### Mean nearest-neighbour distance and density of states near the Fermi level for a set of crystals that contain carbon

We calculate the mean nearest-neighbour distance and density of states near the Fermi level of 8 crystals that contain carbon. We use rev-vdW-DF2 and run the calculations in VASP. The table below shows the results. We list the mean atomic mass for comparison. It comes from the formula, not from the calculations.

| crystal | structure | mean nearest-neighbour distance (Å) | DOS within 0.2 eV of the Fermi level (states/eV per atom) | mean atomic mass (u) |
|---|---|---|---|---|
| Ge2SnPb2C | P3m1 | 2.54 | 0.406 | 115.06 |
| BaFeCO2 | P4/mmm | 2.13 | 0.368 | 47.44 |
| WSiC2 | P3m1 | 1.94 | 0.343 | 58.99 |
| HfC | P3m1 | 2.04 | 0.338 | 95.25 |
| Hf2GaC | P6_3/mmc | 2.43 | 0.299 | 109.68 |
| LiSn2C4 | Amm2 | 1.79 | 0.256 | 41.77 |
| SiGe4C3 | P3m1 | 1.99 | 0.223 | 44.33 |
| Zr2Si3GeC4 | P3m1 | 2.04 | 0.174 | 38.74 |

The mean atomic mass and the mean nearest-neighbour distance tend to rise together. A higher mean atomic mass usually goes with a larger mean nearest-neighbour distance. Zr2Si3GeC4 has a mean atomic mass of 38.74 u and a mean nearest-neighbour distance of 2.04 Å. WSiC2 has a higher mean atomic mass, 58.99 u. Its mean nearest-neighbour distance, 1.94 Å, is nonetheless smaller. This pair goes against the trend. The mean nearest-neighbour distance of Ge2SnPb2C is 2.54 Å. This is the largest value here. The smallest value belongs to LiSn2C4, at 1.79 Å. These results say nothing about whether each crystal can be made. Some of the crystals exist only on paper.